**Data on crystals of space group Pmm2 that contain phosphorus: density and lattice parameter a**

The values in this table are calculated density and lattice parameter a for 12 crystals of space group Pmm2 that contain phosphorus, obtained with PET-OMat-S as implemented in UPET.

| crystal | density (g/cm³) | a (Å) |
|---|---|---|
| InTlPt10AsP | 16.9 | 4.023 |
| Ni4SbAs2P | 7.5 | 3.649 |
| In2B2SbAs2P | 5.4 | 3.822 |
| AlGaBiP | 5.3 | 4.217 |
| In4SbAsP2 | 5.0 | 4.371 |
| Ga3SbAsP | 4.9 | 4.121 |
| GaInAsP | 4.8 | 4.113 |
| AlGaIn2As3P | 4.7 | 4.162 |
| Na4Mn4As3P | 4.3 | 3.883 |
| AlGa3P4 | 3.6 | 3.895 |
| Al3InAsP3 | 3.3 | 4.008 |
| Al4As3P | 3.3 | 4.013 |

Of all entries, In4SbAsP2 has the largest lattice parameter a (4.371 Å) and Ni4SbAs2P the smallest (3.649 Å). Sorting the crystals by lattice parameter a reveals no clear pattern in the density. InTlPt10AsP and Al4As3P show that a similar lattice parameter a need not mean a similar density. The lattice parameters a are 4.023 Å and 4.013 Å, the densities 16.9 g/cm³ and 3.3 g/cm³. Not all crystals listed here are known to be makeable, and calculations of this kind cannot show it. Some exist only on paper.